The table covers 13 crystals of four elements. Its columns give the band gap on the k-point mesh and maximum atomic spin moment, computed with r2SCAN in VASP 6.6.1. Before these calculations, each crystal structure had been relaxed with PBE+U. Zero stands for any gap under 0.1 eV.

| crystal | gap on the k-point mesh (eV) | max. spin moment of an atom (μB) |
|---|---|---|
| MnGaTl2F7 (Imma) | 2.42 | 4.63 |
| MnTlOF3 (P2_1) | 0.00 | 4.11 |
| Mg2Fe2SiO7 (P-42_1m) | 2.30 | 3.98 |
| Sr2FeO3F (P4/nmm) | 1.96 | 3.91 |
| Mn2CoBiO6 (Cmc2_1) | 0.26 | 3.66 |
| FeCoTe3O8 (C2) | 0.55 | 3.63 |
| Lu2MnCoO6 (P2_1/c) | 1.13 | 3.00 |
| RbLaCrO4 (Pbcm) | 0.00 | 2.04 |
| LiVHgF6 (P-31c) | 0.74 | 1.83 |
| NiWBiO6 (C2/m) | 0.00 | 1.64 |
| Rb2ZnNi2O4 (C2/c) | 1.24 | 1.59 |
| Ca3NiRhO6 (R-3c) | 0.00 | 1.56 |
| BaV2Zn2O8 (P-3m1) | 3.61 | 0.00 |

Of all the crystals here, MnGaTl2F7 has the largest maximum atomic spin moment: 4.63 μB. At the other end sits BaV2Zn2O8, with 0.00 μB. These crystals show no clear relation between band gap on the k-point mesh and maximum atomic spin moment. For the 4 crystals that contain manganese, the maximum atomic spin moment averages 3.85 μB. For all the others it averages 2.24 μB.